### Computed values of density, minimum optical phonon frequency and longitudinal speed of sound for crystals that contain cobalt

Calculations with PET-OMat-S in UPET were carried out for 16 crystals that contain cobalt, and the resulting density, minimum optical phonon frequency and longitudinal speed of sound are tabulated below. It should be kept in mind that the mean atomic mass depends only on the formula and is not a computed result.

| crystal | structure | density (g/cm³) | min. optical phonon at Γ (cm⁻¹) | longitudinal speed of sound (km/s) | mean atomic mass (u) |
|---|---|---|---|---|---|
| FeCo2NiB4 | Pm | 7.3 | 185 | 7.872 | 34 |
| CoPdSi4 | P4/mmm | 5.4 | 128 | 5.951 | 46 |
| TiCoPd3Si10 | R3m | 5.0 | 39 | 5.962 | 47 |
| CoRuSi2 | P2_1 | 7.4 | 140 | 6.672 | 54 |
| AlCo3Ni4 | P2/m | 8.2 | 141 | 5.912 | 55 |
| VCo2 | Immm | 8.2 | 146 | 5.864 | 56 |
| FeCo3 | C2/m | 8.7 | 125 | 5.630 | 58 |
| LaMg2Co9 | R-3m | 7.2 | 55 | 4.780 | 60 |
| Co4Pd | I4/mmm | 9.6 | 107 | 5.384 | 68 |
| Mn5Co4Pt | P4/mmm | 9.5 | 69 | 5.677 | 71 |
| Mn2Co5Pt | P4/mmm | 10.9 | 80 | 5.374 | 75 |
| Al2CoPt | Pmc2_1 | 9.1 | 71 | 4.884 | 77 |
| AlCo2Ir | Immm | 11.1 | 46 | 5.201 | 84 |
| LaGa2Co | Cmcm | 7.1 | 51 | 3.830 | 84 |
| HfCoIrSi2 | Cmme | 11.1 | 62 | 5.342 | 97 |
| TaCoIrRu | Pmmm | 15.8 | 116 | 5.370 | 133 |

Crystals with a higher mean atomic mass are generally found to have a lower longitudinal speed of sound, although the trend is not followed in every case. Exceptions do occur. For TaCoIrRu, a mean atomic mass of 133 u is found together with a longitudinal speed of sound of 5.370 km/s, and for LaMg2Co9, a mean atomic mass of 60 u together with a longitudinal speed of sound of 4.780 km/s. Thus TaCoIrRu has the higher mean atomic mass, but its longitudinal speed of sound is higher.